### Electron affinity, energy above the bulk and band gap for sheets that contain oxygen

This table lists electron affinity, energy above the bulk and band gap for 7 sheets that contain oxygen. All values were calculated with PBE+D3(BJ) in GPAW 26.7.0.

| crystal | form | electron affinity (eV) | energy above the bulk (J/m²) | band gap (eV) |
|---|---|---|---|---|
| Sb2Te2O | 2 layers | 4.1 | 0.592 | 0.39 |
| SnO | 5 layers | 4.0 | 0.589 | 0.16 |
| PbO | 4 layers | 2.8 | 0.421 | 1.82 |
| PtO2 | 2 layers | 5.4 | 0.493 | 1.52 |
| Ge2CO2 | single layer | 5.8 | 0.367 | 1.67 |
| MgZnH4O4 | 2 layers | 1.3 | 0.597 | 2.60 |
| TaVO5 | single layer | 6.7 | 0.418 | 1.90 |

No clear trend links energy above the bulk and band gap in these data. The band gap ranges from 0.16 eV for SnO to 2.60 eV for MgZnH4O4.